Listed here are 10 crystals that contain silicon with their densities of states near the Fermi level. These are calculated values, obtained with WC in SIESTA 5.4.2, not measurements. Before these calculations, the structures had been relaxed with another method, PBEsol. The mean atomic mass listed here follows from the formula alone and is not an output of the calculations.

```
crystal             DOS within 0.2 eV of the Fermi level (states/eV per atom)  mean atomic mass (u)
SiGe2Sn (P3m1)                                                          0.071                 73.01
MoSi4C5 (P3m1)                                                          0.154                 26.83
Zn3Pt3Si2 (Pmmm)                                                        0.304                104.69
HfTiSi2Ge2 (C2)                                                         0.337                 71.30
Mo3Si (Pm-3n)                                                           0.485                 78.98
ZrHfTi2Si4 (Pmmm)                                                       0.532                 59.72
Hf3Co3Si2Ge (P-6)                                                       0.671                 93.45
Nb3Co3Si2Ge (P-6)                                                       0.834                 64.92
Co3Pd2PtSi3 (Amm2)                                                      0.879                 74.33
Co2ReSi (Heusler)                                                       1.705                 83.04
```

The mean atomic mass does not follow the density of states near the Fermi level in any clear way across the crystals listed. The 4 crystals that contain cobalt have a mean density of states near the Fermi level of 1.022 states/eV per atom. For the others the mean is 0.314 states/eV per atom. The highest density of states near the Fermi level in the table belongs to Co2ReSi (1.705 states/eV per atom). The lowest density of states near the Fermi level belongs to SiGe2Sn (0.071 states/eV per atom).